For 7 crystals that contain copper, volume per atom and density were calculated with EAM in LAMMPS. The table sums up what came out. The average atomic mass needs no calculation of this kind, since the formula fixes it.

```
crystal       structure  mean atomic mass (u)  volume per atom (Å³)  density (g/cm³)
Fe2Ni2CuPt3        Pmmm                 109.7                12.224           14.907
CuPt           I4_1/amd                 129.3                12.809           16.764
TiCu6W             Pmm2                  76.6                13.293            9.572
CoCu2Ag            R-3m                  73.5                13.370            9.126
TiAlCuPt          F-43m                  83.4                15.088            9.175
ZrAlCu2         Heusler                  61.3                15.233            6.685
Ti3Cu        Cu3Au type                  51.8                16.376            5.251
```

Ti3Cu comes out on top for volume per atom with 16.376 Å³, while Fe2Ni2CuPt3 sits at the bottom with 12.224 Å³. In most cases a higher density goes along with a smaller volume per atom. Compare CuPt with Fe2Ni2CuPt3: CuPt has the higher density, 16.764 g/cm³ against 14.907 g/cm³, and still its volume per atom is larger, 12.809 Å³ against 12.224 Å³. CuPt has the larger volume per atom, yet it is the denser of the two. The reason is that its atoms are heavier on average, 129.3 u against 109.7 u for Fe2Ni2CuPt3. The 3 crystals that contain titanium have a mean volume per atom of 14.919 Å³, against 13.409 Å³ for the rest.